The lattice parameter a and electronic permittivity of crystals of space group P2 that contain oxygen from calculations

In this section we compare 8 crystals of space group P2 that contain oxygen. With PBEsol in VASP, we calculate their lattice parameter a and electronic permittivity, which the table lists.

| crystal | a (Å) | electronic relative permittivity |
|---|---|---|
| Y2TaNbO8 | 5.10 | 4.9 |
| YScNb2O8 | 5.01 | 5.3 |
| SiGe2SnO8 | 4.37 | 4.4 |
| Nb2GaInO8 | 4.72 | 5.4 |
| La2TaNbO8 | 5.29 | 4.9 |
| Lu2TaNbO8 | 5.05 | 5.0 |
| Sc2TaNbO8 | 4.81 | 5.3 |
| HfTi2GeO8 | 5.36 | 5.3 |

Sorting the crystals by electronic permittivity does not bring the lattice parameter a into any clear order. HfTi2GeO8 has the largest lattice parameter a in the table (5.36 Å), and SiGe2SnO8 has the smallest lattice parameter a (4.37 Å).